Crystals of space group Amm2: formation energy and density

For 14 crystals of space group Amm2, I calculated formation energy and density with vdW-DF-C09 in SIESTA 5.4.2, and the table collects them.

<table>
<tr><th>crystal</th><th>formation energy (eV/atom)</th><th>density (g/cm³)</th></tr>
<tr><td>La2Al4Ag3Au3</td><td>-0.522</td><td>9.1</td></tr>
<tr><td>La2Al4Cu3Ag3</td><td>-0.328</td><td>6.8</td></tr>
<tr><td>Ga4SbAs3</td><td>-0.241</td><td>5.2</td></tr>
<tr><td>In2Cu3Sb</td><td>0.185</td><td>8.2</td></tr>
<tr><td>In2Cu3Ge</td><td>0.185</td><td>8.3</td></tr>
<tr><td>AlGaIn2Sb4</td><td>-0.071</td><td>5.2</td></tr>
<tr><td>LaHfPt2</td><td>-0.973</td><td>14.0</td></tr>
<tr><td>Y2Mg3Cd5</td><td>-0.076</td><td>5.7</td></tr>
<tr><td>Ba3LaTaAl3O12</td><td>-3.411</td><td>6.9</td></tr>
<tr><td>TiWO5</td><td>-2.728</td><td>5.7</td></tr>
<tr><td>La2Al4Ni3Ag3</td><td>-0.357</td><td>6.9</td></tr>
<tr><td>Sr3LaTaAl3O12</td><td>-3.462</td><td>6.2</td></tr>
<tr><td>In4SbAs3</td><td>-0.128</td><td>5.5</td></tr>
<tr><td>Ca3LaTaAl3O12</td><td>-3.409</td><td>5.4</td></tr>
</table>

For these crystals, knowing the density tells you little about the formation energy. The density of La2Al4Cu3Ag3 (6.8 g/cm³) is close to that of Ba3LaTaAl3O12 (6.9 g/cm³). Their formation energy, however, is -0.328 eV/atom and -3.411 eV/atom respectively. Each heavier member of the group gives a larger value of density: Ca3LaTaAl3O12 5.4 g/cm³, Sr3LaTaAl3O12 6.2 g/cm³, Ba3LaTaAl3O12 6.9 g/cm³.